The table below lists the volume per atom and density of 17 crystals of space group I4/mmm, all calculated with SevenNet-0 in SevenNet 0.13.0.

| crystal | volume per atom (Å³) | density (g/cm³) |
|---|---|---|
| HfAu2 | 18.75 | 16.9 |
| Au2Pd | 17.24 | 16.1 |
| TaNi3 | 12.32 | 12.0 |
| GdRu2Ge2 | 18.32 | 9.1 |
| Bi2SO2 | 18.11 | 8.8 |
| CeNi2Ge2 | 16.71 | 8.0 |
| CeCo2Si2 | 15.21 | 6.9 |
| Ti2Ag | 17.50 | 6.4 |
| SrNi2Ge2 | 18.12 | 6.4 |
| MoSi2 | 13.63 | 6.2 |
| CaCo2Ge2 | 16.45 | 6.1 |
| Sr4Ti3O10 | 12.97 | 4.9 |
| Sr2ZrO4 | 15.97 | 4.9 |
| Ca2ZnN2 | 16.36 | 3.5 |
| Cs2NaAuCl6 | 33.01 | 3.5 |
| Na5Br4Cl | 26.61 | 2.9 |
| V2O5 | 15.99 | 2.7 |

Volume per atom and density don't follow each other in any obvious way here. Density is the mean atomic mass divided by the volume per atom. With mass in u and volume in Å³, multiplying by 1.6605 gives g/cm³. The volume per atom hardly differs between Au2Pd (17.24 Å³) and Ti2Ag (17.50 Å³), yet the density does: 16.1 g/cm³ against 6.4 g/cm³.